This entry collects the densities of states near the Fermi level of 9 crystals that contain antimony. The values are results of WC calculations performed with FLEUR MaX-R8.1. These calculations start from structures that had been relaxed with PBEsol. It should be understood that the mean atomic mass follows from the formula and is not a calculated result.

| crystal | structure | mean atomic mass (u) | DOS within 0.2 eV of the Fermi level (states/eV per atom) |
|---|---|---|---|
| BSbN2 | P-4m2 | 40 | 0.585 |
| NiSb2 | Pnnm | 101 | 0.413 |
| Lu2BiSb | R-3m | 170 | 0.158 |
| SbTe3H | R-3 | 101 | 0.484 |
| MnNi2Sb | Heusler | 74 | 0.553 |
| CdSiSb2 | P4/mmm | 96 | 0.473 |
| Pd4Bi3Sb | P-6m2 | 147 | 0.495 |
| Au5Sb | R32 | 184 | 0.284 |
| CrSb | NiAs type | 87 | 0.584 |

- A tendency is apparent: the density of states near the Fermi level is mostly lower in those crystals where the mean atomic mass is higher.
- Compare Pd4Bi3Sb and CdSiSb2: the mean atomic mass is higher for Pd4Bi3Sb (147 u against 96 u), whereas the density of states near the Fermi level of Pd4Bi3Sb is higher (0.495 states/eV per atom against 0.473 states/eV per atom). This does not follow the tendency.
- Of the crystals in the table, BSbN2 has the highest density of states near the Fermi level, at 0.585 states/eV per atom, and Lu2BiSb the lowest, at 0.158 states/eV per atom.